# Crystals that contain gallium: shear modulus, effective hole mass and maximum zone-centre phonon frequency without LO shift

For 9 crystals that contain gallium, the table lists shear modulus, effective hole mass and maximum zone-centre phonon frequency without LO shift as calculated at the LDA level in the unnamed plane-wave code. The mean atomic mass is not a calculated result but follows directly from the formula.

<table>
<tr><th>crystal</th><th>shear modulus (GPa)</th><th>mean atomic mass (u)</th><th>hole mass (mₑ)</th><th>max. phonon at Γ, no LO shift (cm⁻¹)</th></tr>
<tr><td>ScAlGa2O6 (R3)</td><td>102.0</td><td>31</td><td>2.0</td><td>695</td></tr>
<tr><td>ScAlGa2S6 (R3)</td><td>35.7</td><td>40</td><td>1.1</td><td>380</td></tr>
<tr><td>Ga2BP3 (Cc)</td><td>76.7</td><td>41</td><td>0.3</td><td>690</td></tr>
<tr><td>Y2ScGaN4 (R-3m)</td><td>92.4</td><td>44</td><td>0.6</td><td>616</td></tr>
<tr><td>AlGa3SbP3 (Pmm2)</td><td>45.7</td><td>56</td><td>0.2</td><td>420</td></tr>
<tr><td>ScAlGa2Se6 (R3)</td><td>26.8</td><td>69</td><td>0.8</td><td>295</td></tr>
<tr><td>Ga2In3As2P3 (Imm2)</td><td>37.5</td><td>73</td><td>0.1</td><td>345</td></tr>
<tr><td>AlGa3SbAs3 (Pmm2)</td><td>40.4</td><td>73</td><td>0.1</td><td>367</td></tr>
<tr><td>GaInSeS (R3m)</td><td>19.8</td><td>74</td><td>0.2</td><td>297</td></tr>
</table>

Where the maximum zone-centre phonon frequency without LO shift is higher, the shear modulus tends to be higher too. ScAlGa2S6 and Ga2In3As2P3 go against this: ScAlGa2S6 has the higher maximum zone-centre phonon frequency without LO shift of the two (380 cm⁻¹ against 345 cm⁻¹), yet its shear modulus is lower (35.7 GPa against 37.5 GPa). ScAlGa2O6 has the highest shear modulus in the table, at 102.0 GPa, and GaInSeS the lowest, at 19.8 GPa.